The table lists the density and formation energy of 14 crystals of space group I-4m2, calculated with PBEsol in VASP 6.6.1. Unlike the other columns, the mean atomic mass is taken from the formula.

```
crystal,density (g/cm³),formation energy (eV/atom),mean atomic mass (u)
AlB2PN2,3.2,-0.68,18
Al5As2N3,3.8,-0.75,33
LaEuV2O8,5.0,-2.97,43
AlIn2N3,6.1,-0.46,50
Al3Ga2As4N,4.5,-0.40,53
CaCoNiGe2,6.3,-0.54,61
HfSeSN2,6.9,-0.21,64
Ga2InB2As5,5.5,0.05,65
SiGe5,4.9,0.01,65
ScGeSbSe4,5.4,-0.68,79
AlGa2Sb2As,6.3,0.02,81
Zn3Te2Se,5.6,-0.47,88
HfTaNiSi2,10.2,-0.42,95
Cd3Hg2Se5,6.6,-0.41,113
```

The highest density belongs to HfTaNiSi2 at 10.2 g/cm³, the lowest density to AlB2PN2 at 3.2 g/cm³. Mean atomic mass and density mostly rise together: a higher mean atomic mass usually means a higher density. One exception is Zn3Te2Se compared with HfSeSN2: a higher mean atomic mass (88 u against 64 u), but a lower density (5.6 g/cm³ against 6.9 g/cm³). Zn3Te2Se has the heavier atoms, yet it is less dense than HfSeSN2. Each atom occupies 26.0 Å³, against 15.4 Å³ in HfSeSN2, and that difference in volume decides the density. Crystals that contain aluminium (5 in the table) average 4.8 g/cm³ in density, the rest 6.3 g/cm³.